# Sheets that contain germanium, calculated ionisation energy and minimum direct gap

For 16 sheets that contain germanium, the ionisation energy and minimum direct gap were computed at the rVV10 level in the unnamed code and are listed here.

| crystal | form | ionisation energy (eV) | minimum direct gap (eV) |
|---|---|---|---|
| HfTiGe2Te8 | single layer | 4.8 | 0.5 |
| GeSe | 3 layers | 4.8 | 1.0 |
| TiGeTe6 | single layer | 4.9 | 0.4 |
| GeSbTe3 | 2 layers | 5.0 | 0.6 |
| Ge3As2P | 2 layers | 5.1 | 0.9 |
| GeS | 4 layers | 5.1 | 1.5 |
| GeBiTe3 | 3 layers | 5.1 | 0.4 |
| GeSnBi4Te8 | single layer | 5.2 | 1.0 |
| GeSnSb4Se8 | single layer | 5.5 | 0.8 |
| Al2Ge2Se5 | single layer | 5.5 | 1.0 |
| TiGeO3 | 2 layers | 5.5 | 2.0 |
| PtGeSe2S2 | 2 layers | 5.8 | 1.1 |
| Sc2Ge2Se5 | 2 layers | 6.0 | 0.9 |
| GeSnI2Br2 | 3 layers | 6.0 | 1.7 |
| GePbI2Br2 | single layer | 6.4 | 2.3 |
| GeSnF4 | single layer | 6.5 | 4.1 |

Crystals with a larger minimum direct gap mostly had a higher ionisation energy as well, though not in every case. An exception to this was found in GeS compared with Sc2Ge2Se5: 1.5 eV against 0.9 eV for the minimum direct gap, which is larger for GeS, but 5.1 eV against 6.0 eV for the ionisation energy, which is lower for GeS. For the 5 crystals that contain tellurium, the mean minimum direct gap came to 0.6 eV, compared with 1.6 eV for the others.